For 8 films with (010) faces that contain silicon, the table gives the mean nearest-neighbour distance, density of states near the Fermi level and surface energy as calculated with PBEsol in VASP 6.6.1.

| crystal | crystal structure | film | mean nearest-neighbour distance (Å) | DOS within 0.2 eV of the Fermi level (states/eV per atom) | surface energy (J/m²) |
|---|---|---|---|---|---|
| ZrSi(010) | Cmcm | 9.9 Å | 2.64 | 0.92 | 2.2 |
| TiVSi2(010) | Cmmm | 8.4 Å | 2.51 | 0.79 | 1.5 |
| CoNiSi2(010) | Pmc2_1 | 5.8 Å | 2.21 | 0.76 | 3.3 |
| Si3Sn2C(010) | Imm2 | 5.9 Å | 2.20 | 0.74 | 1.0 |
| TiIrSi2(010) | P2_1/m | 6.0 Å | 2.41 | 0.70 | 1.7 |
| NiPdSi2(010) | Pmmn | 4.9 Å | 2.35 | 0.46 | 1.6 |
| HfTiSi2(010) | Pmn2_1 | 19.9 Å | 2.50 | 0.46 | 2.9 |
| NiSi(010) | Pmmn | 6.6 Å | 2.30 | 0.36 | 1.9 |

No crystal here exceeds CoNiSi2(010) in surface energy, and none falls below Si3Sn2C(010). Knowing the mean nearest-neighbour distance of a crystal here says little about its surface energy. CoNiSi2(010) and Si3Sn2C(010) have nearly the same mean nearest-neighbour distance, 2.21 Å and 2.20 Å, but clearly different surface energy: 3.3 J/m² against 1.0 J/m².